Calculations with PBEsol in VASP 6.6.1 give the density, formation energy and effective hole mass shown here. The set holds 16 crystals of space group Pm.

| crystal | density (g/cm³) | formation energy (eV/atom) | hole mass (mₑ) |
|---|---|---|---|
| NaLaZn2Cd2P4 | 5.11 | -0.51 | 0.3 |
| HfSiGe2O8 | 6.81 | -2.43 | 1.5 |
| GaAlAs2 | 4.49 | -0.36 | 0.2 |
| MgZn5Cd2O8 | 5.69 | -1.50 | 0.4 |
| TaNbBi2O8 | 8.15 | -2.09 | 1.6 |
| Cs4Pb4Br11Cl | 5.19 | -1.44 | 1.6 |
| Ga3InS4 | 4.53 | -0.57 | 0.6 |
| NaLaZnCd3P4 | 5.30 | -0.50 | 0.2 |
| HfSiSn2O8 | 7.11 | -2.40 | 1.7 |
| AlIn3As2P2 | 4.78 | -0.27 | 0.1 |
| Zn3HgSe4 | 6.18 | -0.53 | 0.1 |
| Ga3AlAs4 | 4.89 | -0.33 | 0.1 |
| ScSbTe2S | 5.36 | -0.77 | 0.6 |
| Al2GaInSeS5 | 3.40 | -0.76 | 0.7 |
| Al3In2B3N8 | 4.90 | -0.75 | 0.6 |
| NaLiLa2Sn4O12 | 6.31 | -2.25 | 2.6 |

There is a tendency here. Crystals with a larger effective hole mass mostly show a lower formation energy. Take Al2GaInSeS5 and MgZn5Cd2O8. Al2GaInSeS5 has the larger effective hole mass, 0.7 mₑ against 0.4 mₑ. But its formation energy is higher, -0.76 eV/atom against -1.50 eV/atom. Another case goes against the trend. Compare GaAlAs2 with Zn3HgSe4. For effective hole mass, GaAlAs2 leads with 0.2 mₑ, while Zn3HgSe4 has 0.1 mₑ. For formation energy, the order does not follow: GaAlAs2 has -0.36 eV/atom, Zn3HgSe4 has -0.53 eV/atom, so the value for GaAlAs2 is higher. These results say nothing about whether the crystals can all be made. Some are known only on paper.